Films that contain indium: ionisation energy and minimum direct gap

The table below lists ionisation energy and minimum direct gap for 8 films that contain indium. All values were calculated with LDA in SIESTA. The crystal structures had been relaxed beforehand with PBE, a different method from the one used here.

```
crystal          crystal structure    film  ionisation energy (eV)  minimum direct gap (eV)
MgGaInO4(11-20)                R3m   6.8 Å                     6.3                      1.6
InGaZnO4(11-20)                R3m   5.0 Å                     6.2                      1.2
AlInS3(11-20)                  R3c   6.4 Å                     6.2                      1.1
In3As2P(11-20)                P3m1   6.5 Å                     5.2                      0.8
InAuTe2(11-20)                P3m1   6.9 Å                     5.2                      0.8
GaIn2As3(11-20)               P3m1   6.4 Å                     5.1                      0.8
GaIn2N3(100)                Cmc2_1  15.6 Å                     5.4                      0.5
GaInBAs3(11-20)               P3m1   5.9 Å                     4.9                      0.3
```

The ionisation energy ranges from 4.9 eV for GaInBAs3(11-20) to 6.3 eV for MgGaInO4(11-20). Crystals with a higher ionisation energy mostly have a larger minimum direct gap as well. It is a tendency, not a strict rule.

GaIn2N3(100) and GaIn2As3(11-20) go against this. GaIn2N3(100) has the higher ionisation energy, 5.4 eV against 5.1 eV. Yet its minimum direct gap is smaller, 0.5 eV against 0.8 eV. Averaged over the 3 crystals that contain arsenic, the ionisation energy is 5.1 eV. For the rest it is 5.9 eV.